### Crystals that contain silicon: minimum direct gap, minimum optical phonon frequency and mean nearest-neighbour distance

The table below lists the minimum direct gap, minimum optical phonon frequency and mean nearest-neighbour distance of 16 crystals that contain silicon, all calculated with r2SCAN+D3(BJ) in the unnamed plane-wave code.

```
crystal            minimum direct gap (eV)  min. optical phonon at Γ (cm⁻¹)  mean nearest-neighbour distance (Å)
SiS2 (I-42d)                          3.52                              130                                 2.13
TiCd2SiO6 (Fm-3m)                     1.31                             -279                                 1.95
SiS2 (CdI2 type)                      2.34                              242                                 2.30
Mg2SiO4 (P-3m1)                       5.72                              153                                 1.76
SiSe2 (I-42d)                         2.86                               75                                 2.28
ZnSiN2 (P3m1)                         1.25                              173                                 1.77
SiTe2 (Ibam)                          0.51                               44                                 2.52
SiS2 (Ibam)                           3.49                               81                                 2.13
SiGeO4 (I4_1/a)                       4.51                               87                                 1.66
Ba2SiO4 (I4/mmm)                      3.65                             -241                                 2.07
Mg2HfSiO6 (R3)                        5.73                              188                                 1.87
SiO2 (I-42d)                          6.67                              154                                 1.61
SiSe2 (CdI2 type)                     1.48                              134                                 2.46
Zn2SiGeSe6 (R3)                       0.72                               61                                 2.40
Sr2SiGeN4 (I-4)                       4.19                              136                                 1.98
Si7SnC8 (P3m1)                        2.86                               81                                 1.89
```

The mean nearest-neighbour distance ranges from 1.61 Å for SiO2 up to 2.52 Å for SiTe2. The table shows an opposing tendency: a larger minimum direct gap usually goes with a smaller mean nearest-neighbour distance. Compare SiS2 (I-42d) with ZnSiN2. The minimum direct gap is larger for SiS2 (I-42d), 3.52 eV against 1.25 eV, and still the mean nearest-neighbour distance of SiS2 (I-42d) is larger: 2.13 Å against 1.77 Å. The series SiO2 1.61 Å, SiS2 (I-42d) 2.13 Å, SiSe2 (I-42d) 2.28 Å changes a single element down its group, and the mean nearest-neighbour distance increases throughout.

Readers should treat any negative entry in the phonon table as an imaginary frequency. Its presence means that this arrangement of atoms is not a stable one. These calculations do not show whether all of these crystals can actually be made, and some of them exist only on paper.